## Table of volume per atom, Debye temperature, density and elastic constant C13 for crystals of space group P-31m

The following table holds calculated values of the volume per atom, Debye temperature, density and elastic constant C13 for 14 crystals of space group P-31m. The calculations were done with MACE-MPA-0 in MACE 0.3.16.

<table>
<tr><th>crystal</th><th>volume per atom (Å³)</th><th>elastic Debye temperature (K)</th><th>density (g/cm³)</th><th>C13 (GPa)</th></tr>
<tr><td>AuPdSn2</td><td>22.215</td><td>173.62</td><td>10.11</td><td>54.31</td></tr>
<tr><td>NiAuSn2</td><td>20.700</td><td>208.67</td><td>9.89</td><td>54.70</td></tr>
<tr><td>BaNb2O6</td><td>16.346</td><td>355.83</td><td>4.73</td><td>39.40</td></tr>
<tr><td>Ni2Rh7</td><td>13.627</td><td>461.35</td><td>11.34</td><td>154.19</td></tr>
<tr><td>Mn2FeC6N6</td><td>13.586</td><td>539.35</td><td>2.62</td><td>70.15</td></tr>
<tr><td>LiInPb2O6</td><td>13.521</td><td>362.47</td><td>7.76</td><td>65.31</td></tr>
<tr><td>CaRu2O6</td><td>13.275</td><td>354.37</td><td>4.70</td><td>41.18</td></tr>
<tr><td>SrAs2O6</td><td>12.964</td><td>486.05</td><td>4.75</td><td>46.91</td></tr>
<tr><td>W2N</td><td>12.544</td><td>329.28</td><td>16.84</td><td>250.01</td></tr>
<tr><td>LiGaPb2O6</td><td>12.361</td><td>378.67</td><td>7.89</td><td>69.29</td></tr>
<tr><td>Ti6NO2</td><td>12.248</td><td>639.10</td><td>5.02</td><td>127.92</td></tr>
<tr><td>Co7Ni2</td><td>10.935</td><td>521.09</td><td>8.94</td><td>111.06</td></tr>
<tr><td>Mn2N</td><td>9.796</td><td>523.56</td><td>7.00</td><td>48.05</td></tr>
<tr><td>Cr2N</td><td>9.347</td><td>629.61</td><td>6.99</td><td>215.04</td></tr>
</table>

- The Debye temperature is highest for Ti6NO2 (639.10 K) and lowest for AuPdSn2 (173.62 K).
- Where the Debye temperature is higher, the volume per atom is mostly smaller.
- An exception is seen with Ni2Rh7 and W2N: Ni2Rh7 has the higher Debye temperature (461.35 K against 329.28 K), yet its volume per atom (13.627 Å³) is larger than that of W2N (12.544 Å³).
- The 5 crystals that contain nitrogen have a mean Debye temperature of 532.18 K, and the others one of 366.90 K.